Calculated values of densities of states near the Fermi level for crystals that contain palladium

We calculated the densities of states near the Fermi level of 12 crystals that contain palladium with PBEsol, running FLEUR, and the values are set out in the table below. The calculations started from structures that had already been relaxed with r2SCAN. The column with the mean atomic mass did not come from the calculations but from the formulas. Such calculations left open whether all these crystals could be made. Some of them had never existed except on paper.

```json
[
  {"crystal": "Al3Pd2", "structure": "P-3m1", "mean atomic mass (u)": 59, "DOS within 0.2 eV of the Fermi level (states/eV per atom)": 0.236},
  {"crystal": "CoPdSi2", "structure": "Pmc2_1", "mean atomic mass (u)": 55, "DOS within 0.2 eV of the Fermi level (states/eV per atom)": 0.289},
  {"crystal": "PdPtSiGe", "structure": "Pm", "mean atomic mass (u)": 101, "DOS within 0.2 eV of the Fermi level (states/eV per atom)": 0.293},
  {"crystal": "CuAgPdSb", "structure": "F-43m", "mean atomic mass (u)": 100, "DOS within 0.2 eV of the Fermi level (states/eV per atom)": 0.293},
  {"crystal": "NiPdPt2Si4", "structure": "Pm", "mean atomic mass (u)": 83, "DOS within 0.2 eV of the Fermi level (states/eV per atom)": 0.296},
  {"crystal": "SrCuPdGe2", "structure": "I-4m2", "mean atomic mass (u)": 81, "DOS within 0.2 eV of the Fermi level (states/eV per atom)": 0.479},
  {"crystal": "Hf3Pd5", "structure": "P4/mmm", "mean atomic mass (u)": 133, "DOS within 0.2 eV of the Fermi level (states/eV per atom)": 0.501},
  {"crystal": "LaPd2Ge2", "structure": "I4/mmm", "mean atomic mass (u)": 99, "DOS within 0.2 eV of the Fermi level (states/eV per atom)": 0.560},
  {"crystal": "PdPtAsI", "structure": "P3m1", "mean atomic mass (u)": 126, "DOS within 0.2 eV of the Fermi level (states/eV per atom)": 0.651},
  {"crystal": "LaPd5", "structure": "P6/mmm", "mean atomic mass (u)": 112, "DOS within 0.2 eV of the Fermi level (states/eV per atom)": 0.843},
  {"crystal": "Mn2Pd5Pt", "structure": "P4/mmm", "mean atomic mass (u)": 105, "DOS within 0.2 eV of the Fermi level (states/eV per atom)": 1.028},
  {"crystal": "Pd3Ir", "structure": "C2/c", "mean atomic mass (u)": 128, "DOS within 0.2 eV of the Fermi level (states/eV per atom)": 1.526}
]
```

Of all the crystals listed, Pd3Ir had the highest density of states near the Fermi level and Al3Pd2 the lowest. Where the mean atomic mass was higher, the density of states near the Fermi level was mostly higher too. An exception was found in Hf3Pd5 and Mn2Pd5Pt. Although the mean atomic mass was higher for Hf3Pd5 (133 u) than for Mn2Pd5Pt (105 u), the density of states near the Fermi level of Hf3Pd5 was lower: 0.501 states/eV per atom against 1.028 states/eV per atom. The mean atomic mass of PdPtAsI, 126 u, lay close to that of Pd3Ir, 128 u. Their density of states near the Fermi level, on the other hand, was clearly different: 0.651 states/eV per atom against 1.526 states/eV per atom.